Using VASP with BEEF-vdW, the volume per atom and density were calculated for 14 crystals that contain tin, and the table below gives the values.

```
crystal,structure,volume per atom (Å³),density (g/cm³)
Si7Sn,R3m,22.125,3.0
Cu2ZnSnS4,I-4,20.880,4.4
CdCu2SnTe4,Aem2,32.332,5.6
Hg2GeSnP4,I-4,25.154,5.9
Cu2HgSnTe4,Fmm2,32.249,6.2
Hg2GeSnAs2P2,C2,26.965,6.2
CoSnO3,R-3,11.893,6.3
AlCu2Sn3,Fmm2,20.255,7.0
HfSn3O8,I-42m,11.895,7.7
HfSnO4,I4_1/a,11.707,8.5
RuSn2,I4/mcm,20.327,9.2
Hf3SnO8,I-42m,11.538,9.4
Pd3Sn,Fm-3m,16.904,10.8
Cu2AuPd6Sn3,Pmmm,16.752,10.9
```

Cu2AuPd6Sn3 has the highest density in the table, 10.9 g/cm³, and Si7Sn the lowest density, 3.0 g/cm³. Where the density is higher, the volume per atom is mostly smaller. Against this trend, RuSn2 has a higher density than CoSnO3 (9.2 g/cm³ and 6.3 g/cm³), but a volume per atom that is larger, 20.327 Å³ as opposed to 11.893 Å³. Density equals mean atomic mass over volume per atom. For RuSn2, the mean atomic mass is 112.8 u, compared with 45.1 u for CoSnO3, and this difference outweighs the larger volume per atom, so RuSn2 is denser. For Cu2HgSnTe4, the density is 6.2 g/cm³ and the volume per atom is 32.249 Å³. For CoSnO3, the density is nearly the same at 6.3 g/cm³, while the volume per atom is clearly different at 11.893 Å³.